The band gaps given below for 14 crystals of space group I-4m2 were obtained from PBE calculations performed with Quantum ESPRESSO 7.5. All calculations used structures that had been relaxed beforehand with LDA. We note that the mean atomic mass follows from the composition and was not computed.

\begin{tabular}{lrr}
\hline
crystal & mean atomic mass (u) & band gap (eV) \\
\hline
Mg2CdHg2S5 & 72.2 & 0.995 \\
LaNbSiGeO8 & 38.4 & 2.625 \\
LaNbSi2O8 & 34.7 & 2.448 \\
InGeBiS4 & 75.0 & 0.000 \\
TiSnO4 & 38.4 & 2.497 \\
GeBiSbS4 & 75.9 & 0.000 \\
LiLaBi2O7 & 61.4 & 0.000 \\
GeBiSbTe4 & 130.5 & 0.000 \\
LaNbGe2O8 & 42.1 & 2.608 \\
GeBiSbSe4 & 102.8 & 0.000 \\
Mg2CdHg2Se5 & 95.7 & 0.522 \\
Ga5As3P2 & 63.5 & 1.174 \\
LiLaSb2O7 & 45.6 & 0.428 \\
HfTiO4 & 48.4 & 2.369 \\
\hline
\end{tabular}

As a rule, though not in every case, the mean atomic mass is lower for crystals whose band gap is larger. Mg2CdHg2Se5 and LiLaBi2O7 depart from this trend: Mg2CdHg2Se5 has the larger band gap (0.522 eV against 0.000 eV), yet its mean atomic mass is higher (95.7 u against 61.4 u). Averaged over the 3 crystals that contain niobium, the band gap is 2.560 eV. For the other crystals the average is 0.726 eV.

Whether each of these crystals can actually be prepared is not addressed by the calculations, and several exist only as theoretical structures.